Density and volume per atom across a set of crystals of two elements

GPAW was used with WC to calculate density and volume per atom. The calculations cover 16 crystals of two elements. The table below gives the results. The column for mean atomic mass does not come from the calculations. It is derived from the formula of each crystal.

| crystal | structure | mean atomic mass (u) | density (g/cm³) | volume per atom (Å³) |
|---|---|---|---|---|
| TiSi2 | Fddd | 35 | 4.1 | 13.905 |
| Mo3Si | Pm-3n | 79 | 9.1 | 14.453 |
| BaSi2 | P4_132 | 64 | 4.3 | 24.939 |
| CaO | rock salt | 28 | 3.4 | 13.623 |
| AlW3 | Pm-3n | 145 | 15.7 | 15.285 |
| SnO2 | I4_1/amd | 50 | 6.1 | 13.678 |
| PbF2 | fluorite | 82 | 8.0 | 16.923 |
| GeSn | zinc blende | 96 | 5.6 | 28.561 |
| RbCl | P6_3/mmc | 60 | 2.3 | 43.590 |
| HfO2 | I4_1/amd | 70 | 8.3 | 14.006 |
| MgSe2 | R-3m | 61 | 4.1 | 24.586 |
| SiO2 | P4_12_12 | 20 | 2.2 | 14.904 |
| Cu3Pt2 | P-3m1 | 116 | 12.9 | 14.963 |
| CoPt | CsCl type | 127 | 15.9 | 13.245 |
| Si3Sn | R3m | 51 | 3.6 | 23.328 |
| NaBi2 | cubic Laves | 147 | 7.3 | 33.663 |

Sorting by mean atomic mass gives a rough picture of the density. Crystals with a higher mean atomic mass mostly also have a higher density. The tendency does not hold for every pair. For GeSn, the mean atomic mass is higher than for HfO2 (96 u and 70 u), but the density is lower (5.6 g/cm³ and 8.3 g/cm³). The volume per atom of GeSn is 28.561 Å³. For HfO2 it is 14.006 Å³. This difference makes GeSn the less dense crystal, even though its atoms are heavier. Another exception is RbCl compared with TiSi2. RbCl has the higher mean atomic mass, at 60 u against 35 u. Its density is nonetheless lower, at 2.3 g/cm³ against 4.1 g/cm³. More room per atom explains why RbCl is less dense than TiSi2. The volume per atom is 43.590 Å³ for RbCl and 13.905 Å³ for TiSi2. This outweighs the heavier atoms of RbCl. For AlW3 the mean atomic mass is 145 u, and for NaBi2 it is 147 u. These are close. The density is 15.7 g/cm³ and 7.3 g/cm³, which is a clear difference. For CoPt, the density is 15.9 g/cm³. No other crystal in the table reaches this value. At the other end, SiO2 has the lowest density, 2.2 g/cm³.